### Point defects in crystals that contain arsenic: maximum shift of a host atom and defect formation energy

The table below lists maximum shift of a host atom and defect formation energy for 8 point defects in crystals that contain arsenic. All values are calculated, using PBEsol in VASP.

\begin{tabular}{lrrrr}
\hline
crystal & crystal structure & defect & max. shift of a host atom (Å) & defect formation energy (eV) \\
\hline
Al3Ga2AsP4 & R3m & Ga-on-P antisite (site 3 of 4), cell of 30 atoms & 0.12 & 3.51 \\
CuAsS & Pnma & As vacancy, cell of 23 atoms & 0.49 & 1.43 \\
Al3SbAsP & P3m1 & Al vacancy (next to 3 As and 1 Sb), cell of 23 atoms & 0.54 & 2.93 \\
Ga2AsP & P-4m2 & P interstitial, cell of 33 atoms & 1.09 & 3.06 \\
AlGa2As3 & P-4m2 & Al interstitial, cell of 25 atoms & 1.83 & 2.49 \\
AlGaAsN & P3m1 & Ga vacancy, cell of 35 atoms & 0.44 & -0.34 \\
AlGa2InAs4 & Pm & Al vacancy, cell of 31 atoms & 0.67 & 3.27 \\
Rb2Ca2SbAs & P4mm & Rb interstitial, +1.5\% biaxial strain in the (001) plane, cell of 25 atoms & 0.66 & 1.22 \\
\hline
\end{tabular}

The Ga-on-P antisite in Al3Ga2AsP4 has the smallest maximum shift of a host atom here, 0.12 Å. At the other end is the Al interstitial in AlGa2As3, with 1.83 Å. I looked for a relation between defect formation energy and maximum shift of a host atom. In this table there isn't a clear one. For the defects: they are neutral, and atoms go to or come from the pure elements.